Below are 9 crystals of space group I4/mmm. For each, effective hole mass and elastic constant C12 were computed with PBE in the unnamed plane-wave code.

```
crystal,hole mass (mₑ),C12 (GPa)
Na4LiH5,0.81,5.8
K3Na2Br5,1.50,13.1
Na4MgTe2Cl2,0.54,21.8
LiAgS,1.34,42.1
Sc3Ga2N5,0.29,49.6
Sc3Al2N5,0.33,50.3
Sc3In2N5,0.54,66.5
LiAuO,1.78,70.0
TaNbAl2Pb4O12,0.49,106.2
```

In this table the elastic constant C12 neither rises nor falls with the effective hole mass in any clear way. The crystals that contain sodium, 3 of them, have a mean elastic constant C12 of 13.6 GPa. For those that do not, it is 64.1 GPa.

TaNbAl2Pb4O12 has the highest elastic constant C12 in the table, 106.2 GPa. Na4LiH5 has the lowest elastic constant C12, 5.8 GPa. Going down a group gives Sc3Al2N5 50.3 GPa, Sc3Ga2N5 49.6 GPa, Sc3In2N5 66.5 GPa. The elastic constant C12 does not keep to one direction.